Sheets that contain tellurium and their calculated layer spacing, mean nearest-neighbour distance and interlayer binding energy

The table below gives the layer spacing, mean nearest-neighbour distance and interlayer binding energy of 11 sheets that contain tellurium. I calculated all values with LDA in SIESTA.

| crystal | form | layer spacing (Å) | mean nearest-neighbour distance (Å) | binding energy of the two layers (J/m²) |
|---|---|---|---|---|
| CoTe2 | parallel, Te over Co | 5.81 | 2.515 | 0.636 |
| PtTe | parallel, Te over Te | 7.28 | 2.612 | 0.382 |
| MoTeS | parallel, Te over a hollow | 6.33 | 2.511 | 0.365 |
| SnBiSbTe4 | parallel, Te over a deeper Te | 13.64 | 3.066 | 0.351 |
| ScBiTeSe2 | turned 180°, Te over a deeper Se | 9.70 | 2.815 | 0.273 |
| Bi2TeSe2 | parallel, Se over Bi | 9.94 | 2.937 | 0.236 |
| InTe | turned 180°, Te over a hollow | 8.47 | 2.786 | 0.234 |
| Cr2TeSe2 | turned 180°, Te over Se | 9.71 | 2.539 | 0.193 |
| Ga2TeSe | parallel, Te over Ga | 8.05 | 2.490 | 0.183 |
| WTeS | turned 180°, S over Te | 7.07 | 2.514 | 0.178 |
| ScSbTe3 | turned 180°, Te over Te | 10.80 | 2.904 | 0.164 |

The table shows a general trend of larger mean nearest-neighbour distances in crystals with larger layer spacings. Ga2TeSe does not fit this tendency: its layer spacing is larger than that of CoTe2 (8.05 Å against 5.81 Å), yet its mean nearest-neighbour distance is smaller (2.490 Å against 2.515 Å).